Below are calculated density and Debye temperature for 8 crystals of space group P-6m2. The method throughout is PBE, and the code is VASP. Keep in mind that the mean atomic mass is fixed by the formula and is not an output of the calculations.

```json
[
  {"crystal": "AgSn3", "density (g/cm³)": 7.604, "mean atomic mass (u)": 116.00, "elastic Debye temperature (K)": 124},
  {"crystal": "RbPb2PBr2", "density (g/cm³)": 5.705, "mean atomic mass (u)": 115.11, "elastic Debye temperature (K)": 154},
  {"crystal": "Cs3IBr2", "density (g/cm³)": 3.538, "mean atomic mass (u)": 114.24, "elastic Debye temperature (K)": 95},
  {"crystal": "Y2Te2Se", "density (g/cm³)": 4.711, "mean atomic mass (u)": 102.40, "elastic Debye temperature (K)": 172},
  {"crystal": "LaSb2As3", "density (g/cm³)": 6.258, "mean atomic mass (u)": 101.20, "elastic Debye temperature (K)": 241},
  {"crystal": "Y2Te2S", "density (g/cm³)": 4.519, "mean atomic mass (u)": 93.01, "elastic Debye temperature (K)": 194},
  {"crystal": "Y2Te2O", "density (g/cm³)": 5.341, "mean atomic mass (u)": 89.80, "elastic Debye temperature (K)": 219},
  {"crystal": "TiMoN2", "density (g/cm³)": 7.173, "mean atomic mass (u)": 42.96, "elastic Debye temperature (K)": 833}
]
```

Crystals with a higher mean atomic mass tend to have a lower Debye temperature, though this is a tendency and not a strict rule. For AgSn3 and Cs3IBr2 the rule breaks down. The mean atomic mass is 116.00 u for AgSn3 and 114.24 u for Cs3IBr2, while the Debye temperature is 124 K for AgSn3 and 95 K for Cs3IBr2, so the Debye temperature of AgSn3 is higher. Each step down the group in Y2Te2O 219 K, Y2Te2S 194 K, Y2Te2Se 172 K brings a lower value of the Debye temperature.